**Table of formation energy, volume per atom, density and band gap for crystals of space group Amm2 that contain oxygen**

The following values of formation energy, volume per atom, density and band gap for 16 crystals of space group Amm2 that contain oxygen are calculated, not measured. The calculations used PBEsol as implemented in VASP 6.6.1.

```
crystal     formation energy (eV/atom)  volume per atom (Å³)  density (g/cm³)  band gap (eV)
Hf2NbGeO8                        -2.82                 10.76             8.36           0.00
TaVBi2O10                        -1.52                 17.11             5.61           0.00
Sr2ZrRuO6                        -2.61                 13.06             5.89           0.00
MoSnO5                           -1.73                 13.94             5.02           0.00
TlSn2SbO6                        -1.40                 13.80             7.94           0.87
SnPbO3                           -1.48                 13.80             9.00           1.18
Ba3Ti2SnO9                       -2.95                 13.22             6.45           2.29
LiNbO3                           -2.58                 12.27             4.00           2.41
HfTiGe2O6                        -2.39                 12.92             6.01           2.42
Zr2HfGeO8                        -3.01                 10.82             7.18           2.49
Hf3TiO8                          -3.47                 10.53             9.35           2.76
NbInPb2O6                        -1.87                 14.34             8.32           2.81
BaSi2PbO6                        -2.45                 13.84             5.96           2.92
Li2TaNbO6                        -2.57                 13.92             4.58           3.39
ZrHf3O8                          -3.62                 10.87             9.61           4.35
Sc4ZrHfO10                       -3.63                 13.32             4.75           4.49
```

TaVBi2O10 has the largest volume per atom in the table, at 17.11 Å³, while Hf3TiO8 has the smallest, at 10.53 Å³. Crystals with a larger volume per atom generally have a higher formation energy as well, though not without exception. The tendency does not hold for Sc4ZrHfO10 and Hf2NbGeO8. Although Sc4ZrHfO10 has a larger volume per atom (13.32 Å³, against 10.76 Å³ for Hf2NbGeO8), its formation energy of -3.63 eV/atom is lower than the -2.82 eV/atom of Hf2NbGeO8. With PBEsol, calculated band gaps typically fall short of the measured ones.